**Gap between filled and empty levels and maximum atomic spin moment for a set of point defects in crystals that contain nitrogen**

Calculations with rSCAN in GPAW 26.7.0 provided the gap between filled and empty levels and maximum atomic spin moment of 7 point defects in crystals that contain nitrogen, which are summarized in the table below. The crystal structures used here had been relaxed beforehand with PBEsol.

```
crystal  crystal structure                                                              defect  gap between filled and empty levels (eV)  max. spin moment of an atom (μB)
Si3N4                I-43d                                         N vacancy, cell of 27 atoms                                     0.000                             0.110
GaAl3N4              P-43m                                          Si-doped, cell of 32 atoms                                     0.000                             0.207
LiCSN               P6_3mc                                                               25% O                                     1.350                             0.217
Al2GaN3               P3m1                          Al vacancy (site 2 of 2), cell of 23 atoms                                     0.372                             0.266
Ge3N4                I-43d                                           C-doped, cell of 28 atoms                                     1.571                             0.267
GaN               wurtzite                                        Ga vacancy, cell of 35 atoms                                     0.319                             0.271
Li3N                P6/mmm  Pt-doped, +1% biaxial strain in the (0001) plane, cell of 32 atoms                                     0.000                             0.426
```

Comparing the gap between filled and empty levels with the maximum atomic spin moment across the table reveals no consistent pattern.